For 9 crystals that contain aluminium I calculated the volume per atom, formation energy and density with PET-OMat-S, running the calculations in UPET. The results are in the table that follows. The mean atomic mass is not a result of the calculations. It follows from the formula.

<table>
<tr><th>crystal</th><th>structure</th><th>mean atomic mass (u)</th><th>volume per atom (Å³)</th><th>formation energy (eV/atom)</th><th>density (g/cm³)</th></tr>
<tr><td>AlCoAg2</td><td>Heusler</td><td>75.4</td><td>15.1</td><td>0.16</td><td>8.3</td></tr>
<tr><td>AlGaW6</td><td>Pm-3</td><td>150.0</td><td>15.7</td><td>0.05</td><td>15.9</td></tr>
<tr><td>Al4Ga2Sb3As2P</td><td>Pm</td><td>66.1</td><td>26.3</td><td>-0.26</td><td>4.2</td></tr>
<tr><td>Al6Ni2Ru</td><td>P-3m1</td><td>42.3</td><td>15.8</td><td>-0.39</td><td>4.4</td></tr>
<tr><td>AlAgPtRh</td><td>Pmmm</td><td>108.2</td><td>15.2</td><td>-0.40</td><td>11.8</td></tr>
<tr><td>Al5GaAs6</td><td>Cm</td><td>54.5</td><td>23.6</td><td>-0.45</td><td>3.8</td></tr>
<tr><td>Ti2AlAs3</td><td>P-6m2</td><td>57.9</td><td>18.1</td><td>-0.57</td><td>5.3</td></tr>
<tr><td>Al2CuIr</td><td>Cmme</td><td>77.4</td><td>13.6</td><td>-0.66</td><td>9.4</td></tr>
<tr><td>Al4NiPt2Ru</td><td>Cmmm</td><td>82.2</td><td>13.7</td><td>-0.84</td><td>10.0</td></tr>
</table>

Crystals with a higher density mostly have a smaller volume per atom. Compare AlGaW6 with Al2CuIr. Although AlGaW6 has the higher density, 15.9 g/cm³ against 9.4 g/cm³, its volume per atom of 15.7 Å³ is larger than that of Al2CuIr, 13.6 Å³. Although each atom of AlGaW6 takes up more room than in Al2CuIr, AlGaW6 is denser. This follows from its heavier atoms: the mean atomic mass is 150.0 u, compared with 77.4 u. I should add that such calculations leave open whether each of these crystals can be made. Some of them exist only on paper.